Aluminium-doped crystals compared by substitution energy, distance to the site's neighbours and change in volume per atom

For 14 aluminium-doped crystals, the following table gives the substitution energy, distance to the site's neighbours and change in volume per atom. All values were calculated with PET-OMat-S+D3(BJ), using UPET.

| crystal | crystal structure | defect | substitution energy (eV) | mean distance to neighbours (Å) | change in volume (%) |
|---|---|---|---|---|---|
| GaInO3 | Cm | Al-doped, cell of 30 atoms | −2.555 | 1.8261 | −0.877 |
| MgZnO2 | P2 | Al-doped, cell of 32 atoms | −1.750 | 1.9629 | 0.429 |
| GaIn2N3 | P3m1 | Al-doped, cell of 36 atoms | −1.622 | 1.9654 | −0.502 |
| Ge2SiN4 | P1 | Al-doped, cell of 28 atoms | −1.395 | 1.8521 | 0.113 |
| HfTiPb2O6 | P4mm | Al-doped, cell of 40 atoms | −1.381 | 1.8223 | 0.149 |
| GaInSe2 | P3m1 | Al-doped, cell of 32 atoms | −0.226 | 2.5189 | −0.106 |
| CdTe | wurtzite | Al-doped, cell of 36 atoms | 0.309 | 2.6569 | −0.621 |
| ScN | zinc blende | Al-doped, cell of 32 atoms | 0.944 | 1.9418 | −1.886 |
| Ba2Ge | Pnma | Al-doped, cell of 24 atoms | 1.589 | 3.6083 | 0.814 |
| Mg3Te2Se | Imm2 | Al-doped, cell of 30 atoms | 1.638 | 2.5942 | −0.509 |
| WMoTe2S2 | Cm | Al-doped, cell of 36 atoms | 1.853 | 2.6353 | 0.375 |
| TiSiO4 | F-43m | Al-doped, cell of 24 atoms | 2.212 | 1.7482 | 2.744 |
| WMoSe4 | P-6m2 | Al-doped, cell of 24 atoms | 2.353 | 2.5455 | 0.911 |
| InSe | R3m | Al-doped, cell of 28 atoms | 3.031 | 2.8384 | −2.099 |

The change in volume per atom ranges from −2.099 % for Al-doped InSe to 2.744 % for Al-doped TiSiO4. Knowing the change in volume per atom of a crystal in this table tells us little about its substitution energy. The mean change in volume per atom is −0.896 % for the 4 crystals that contain indium and 0.252 % for the rest of the table.

The defects are neutral, and their energies refer to atoms exchanged with the pure elements.